Fermi velocity and lattice parameter a for a set of crystals with the hcp structure

So far, 9 crystals with the hcp structure have been calculated with WC in SIESTA, and their Fermi velocity and lattice parameter a are listed in the table.

```
crystal	mean Fermi velocity (×10⁵ m/s)	a (Å)
Fe	3.7	2.4343
Al	15.0	2.8365
Ti	2.8	2.9074
Cd	13.5	2.9708
Li	8.0	3.0576
Sc	2.5	3.2731
In	13.9	3.3535
Pb	11.9	3.5024
La	3.4	3.6721
```

No clear connection between lattice parameter a and Fermi velocity appears in these results. At 3.6721 Å, the lattice parameter a of La is the largest in the set, while Fe comes lowest with 2.4343 Å.